### Crystals that contain indium: elastic constant C13 and transverse speed of sound

Calculations with PBE in CP2K gave the elastic constant C13 and transverse speed of sound of the 8 crystals that contain indium listed here.

| crystal | structure | C13 (GPa) | transverse speed of sound (km/s) |
|---|---|---|---|
| Ga2InN3 | I-4m2 | 118.51 | 3.576 |
| AlInO3 | R32 | 105.25 | 3.826 |
| ScInCu2O4 | P-3m1 | 94.20 | 2.744 |
| ScAlInN3 | P3m1 | 84.89 | 4.496 |
| GaInP2 | P3m1 | 32.13 | 2.928 |
| In3Sb2As | I-4m2 | 30.54 | 1.963 |
| InAs | wurtzite | 25.08 | 2.122 |
| InBi | wurtzite | 16.67 | 1.427 |

The highest transverse speed of sound was found for ScAlInN3, at 4.496 km/s. The lowest transverse speed of sound belonged to InBi, at 1.427 km/s. Crystals with a higher transverse speed of sound mostly had a higher elastic constant C13 as well. ScAlInN3 and Ga2InN3 did not follow this tendency. ScAlInN3 had the higher transverse speed of sound of the two (4.496 km/s against 3.576 km/s), but its elastic constant C13 of 84.89 GPa was lower than the 118.51 GPa of Ga2InN3.